## Crystals that contain calcium with their computed density and volume per atom

We calculated the density and volume per atom for 7 crystals that contain calcium using PET-MAD-S 1.6 in UPET, and the results are gathered in the table.

```
crystal    structure  density (g/cm³)  volume per atom (Å³)
Ca2HgSn       I4/mmm             5.90                28.104
CaHgI3           R3c             5.11                40.410
CaZnGeSb2      P-6m2             4.86                28.799
CaY4CdSe8      F-43m             4.53                29.833
Ca2GaAg         Amm2             3.97                26.920
Ca2ZnF6         Immm             3.87                12.359
CaMgF4        Pmn2_1             3.51                11.075
```

Crystals with a larger volume per atom tend to have a higher density as well, though the trend has exceptions. Compare CaY4CdSe8 with Ca2HgSn. The volume per atom is 29.833 Å³ for CaY4CdSe8 and 28.104 Å³ for Ca2HgSn, so CaY4CdSe8 has the larger volume per atom. Even so, its density is lower: 4.53 g/cm³ against 5.90 g/cm³. Mean atomic mass in u, divided by volume per atom in Å³, and multiplied by 1.6605: that is the density in g/cm³. Of all entries, Ca2HgSn has the highest density (5.90 g/cm³) and CaMgF4 has the lowest density (3.51 g/cm³).